# Calculated change in volume per atom, distance to the site's neighbours, density of states near the Fermi level and substitution energy of gallium-doped crystals that contain antimony

For 6 gallium-doped crystals that contain antimony, the change in volume per atom, distance to the site's neighbours, density of states near the Fermi level and substitution energy were computed at the PBE level with VASP. The results are collected in the table.

```
crystal     crystal structure                      defect  change in volume (%)  mean distance to neighbours (Å)  DOS within 0.4 eV of the Fermi level (states/eV per atom)  substitution energy (eV)
CaZn2Sb2                P-3m1  Ga-doped, cell of 30 atoms                   0.7                           2.7797                                                        0.1                     0.512
Zn2CdSb2P4              P-42m  Ga-doped, cell of 36 atoms                  -0.3                           2.5418                                                        0.2                     0.041
Cu4SbAs                  P4mm  Ga-doped, cell of 24 atoms                  -0.3                           2.6776                                                        0.3                    -0.059
PtSb                NiAs type  Ga-doped, cell of 32 atoms                   0.8                           2.8383                                                        0.5                     0.839
Zr10Al3Sb3              P-62m  Ga-doped, cell of 32 atoms                  -0.2                           3.0420                                                        0.7                    -0.352
Hf3Sb                P6_3/mmc  Ga-doped, cell of 24 atoms                  -1.1                           3.0764                                                        0.9                    -0.008
```

Among the crystals listed, Ga-doped Hf3Sb has the highest density of states near the Fermi level, at 0.9 states/eV per atom, and Ga-doped CaZn2Sb2 the lowest, at 0.1 states/eV per atom. Where the density of states near the Fermi level is higher, the distance to the site's neighbours is, as a rule, larger too. An exception is formed by Ga-doped Zn2CdSb2P4 and Ga-doped CaZn2Sb2: the density of states near the Fermi level of Ga-doped Zn2CdSb2P4 (0.2 states/eV per atom) is higher than that of Ga-doped CaZn2Sb2 (0.1 states/eV per atom), yet its distance to the site's neighbours (2.5418 Å) is smaller than that of Ga-doped CaZn2Sb2 (2.7797 Å).